## Worked example: distance to the site's neighbours and change in volume per atom of point defects in crystals that contain titanium

Here we look at 18 point defects in crystals that contain titanium. Their distance to the site's neighbours and change in volume per atom, given in the table, come from calculations with MACE-MPA-0 carried out in MACE.

| crystal | crystal structure | defect | mean distance to neighbours (Å) | change in volume (%) |
|---|---|---|---|---|
| Sr2TiRuO6 | P4/mmm | 8.33% N | 1.8137 | 0.488 |
| SrTi3Pb2O9 | P4mm | 8.33% V | 1.9258 | -0.006 |
| Ba2ZrTiO6 | Pmm2 | V-doped, cell of 40 atoms | 1.9804 | -0.113 |
| TiVO4 | P-42_1m | Sb-doped, cell of 24 atoms | 2.0085 | 2.982 |
| Mg4TiSiO8 | P3m1 | 12.5% F | 2.0675 | 2.127 |
| TiSi2O6 | C222 | Yb-doped, cell of 36 atoms | 2.1715 | 3.347 |
| TiSnPb2O6 | P4mm | In-doped, cell of 40 atoms | 2.2368 | -0.173 |
| ZrHfTi2N4 | Cmmm | Pb-doped, cell of 32 atoms | 2.2983 | 2.292 |
| Ti4AlGaC2 | P-6m2 | Si-doped, cell of 32 atoms | 2.3363 | 2.996 |
| TiFe | CsCl type | 12.5% Co | 2.5679 | 0.353 |
| TiPtSi2 | Pmn2_1 | 6.25% Ge | 2.6406 | 0.531 |
| HfTiSi2 | P2_1/m | 12.5% W | 2.6471 | -1.551 |
| Ti5Se4 | I4/m | Hf-doped, cell of 27 atoms | 2.7544 | 1.408 |
| TiVSi2 | Cmmm | Hf-doped, cell of 32 atoms | 2.8003 | 2.230 |
| TiAl4Mo | C2/m | W-doped, cell of 24 atoms | 2.8074 | -0.427 |
| TiMo | CsCl type | Ta-doped, cell of 32 atoms | 2.8139 | 0.633 |
| Ti3TaSi4 | Pmmm | Zr-doped, cell of 32 atoms | 2.8582 | 0.935 |
| Ti | hcp | 4.17% Mg | 2.9382 | 0.370 |

In this set of crystals, knowing the change in volume per atom tells us little about the distance to the site's neighbours.